This table collects the calculated effective hole mass, band gap and formation energy of 6 crystals of space group C222_1 that contain arsenic. All values come from PBEsol calculations carried out in VASP.

```
crystal	hole mass (mₑ)	band gap (eV)	formation energy (eV/atom)
AlIn2As3	0.09	0.36	-0.271
AlGaInAs3	0.09	0.53	-0.298
Al3SbAsP	0.24	0.98	-0.331
Al3SbAs2	0.21	1.20	-0.307
Al3AsP2	0.31	1.37	-0.524
LaAs3O9	2.55	2.98	-1.720
```

There is a general tendency for a higher formation energy to be accompanied by a smaller effective hole mass.